Crystals of space group R3m: band gaps

The table lists the band gaps of 14 crystals of space group R3m, calculated with HSE06 in VASP 6.6.1. r2SCAN provides the relaxed crystal structures that these calculations start from. The formula alone fixes the mean atomic mass, so this column does not depend on the calculations.

| crystal | mean atomic mass (u) | band gap (eV) |
|---|---|---|
| TlSiP | 88 | 0.4 |
| CsBrO3 | 52 | 5.7 |
| Ga2AsP | 61 | 1.9 |
| MgAl2O4 | 20 | 6.5 |
| ScZnInO4 | 41 | 3.4 |
| Al2GaInP4 | 45 | 1.9 |
| TiTaCN | 64 | 0.0 |
| ZnFe4NiO8 | 34 | 2.4 |
| Al5As4P | 47 | 2.1 |
| ScInO3 | 42 | 3.8 |
| GaInAsN | 68 | 0.0 |
| Mg3CdSeS3 | 45 | 3.4 |
| AlAgSe2 | 73 | 0.0 |
| Tl3AsS3 | 112 | 1.7 |

In most cases, a crystal with a larger band gap shows a lower mean atomic mass. The tendency does not hold for CsBrO3 and ZnFe4NiO8. Although CsBrO3 has a larger band gap (5.7 eV against 2.4 eV), its mean atomic mass is higher than that of ZnFe4NiO8 (52 u against 34 u). Tl3AsS3 and TiTaCN also break the tendency: Tl3AsS3 has the larger band gap, 1.7 eV against 0.0 eV, but its mean atomic mass of 112 u is higher than the 64 u of TiTaCN. On average, the band gap is 4.4 eV for the 5 crystals that contain oxygen and 1.3 eV for the rest.